# Calculated work function and mean nearest-neighbour distance of films that contain iridium

The table below gives work function and mean nearest-neighbour distance for 11 films that contain iridium, calculated with PBE using GPAW 26.7.0.

| crystal | crystal structure | film | work function (eV) | mean nearest-neighbour distance (Å) |
|---|---|---|---|---|
| CoIrSiGe(001) | P2_1 | 4.8 Å | 4.655 | 2.397 |
| PdIrGe(100) | P4/nmm | 5.8 Å | 4.860 | 2.483 |
| Co2Ir(001) | C2/c | 8.3 Å | 5.156 | 2.514 |
| LaIr2As2(100) | P4/nmm | 4.3 Å | 4.013 | 2.549 |
| ZnRhIrGe(110) | F-43m | 6.5 Å | 4.868 | 2.579 |
| PdIr(110) | P4/mmm | 3.9 Å | 5.285 | 2.581 |
| GaIr(110) | CsCl type | 6.5 Å | 5.003 | 2.602 |
| IrRu2(10-10) | – | 7 Å, Ir at the surface | 5.322 | 2.618 |
| IrRu4(10-10) | – | 12 Å, Ir at the surface | 5.300 | 2.636 |
| IrW(001) | Pmma | 14.6 Å | 5.084 | 2.720 |
| PtIr(111) | – | 9 Å, Ir at the surface | 5.654 | 2.727 |

The largest mean nearest-neighbour distance here is that of PtIr(111), 2.727 Å, and the smallest is that of CoIrSiGe(001), 2.397 Å. As a rule, the mean nearest-neighbour distance is larger where the work function is larger. This is a tendency, not a strict law. PdIrGe(100) and LaIr2As2(100) are an example where the tendency fails: the work function of PdIrGe(100) is larger (4.860 eV against 4.013 eV), and still its mean nearest-neighbour distance, 2.483 Å, is smaller than the 2.549 Å found for LaIr2As2(100). Co2Ir(001) and ZnRhIrGe(110) also go against the tendency. The work function of Co2Ir(001) is 5.156 eV and that of ZnRhIrGe(110) is 4.868 eV, while their mean nearest-neighbour distances are 2.514 Å and 2.579 Å, so the mean nearest-neighbour distance of Co2Ir(001) is smaller.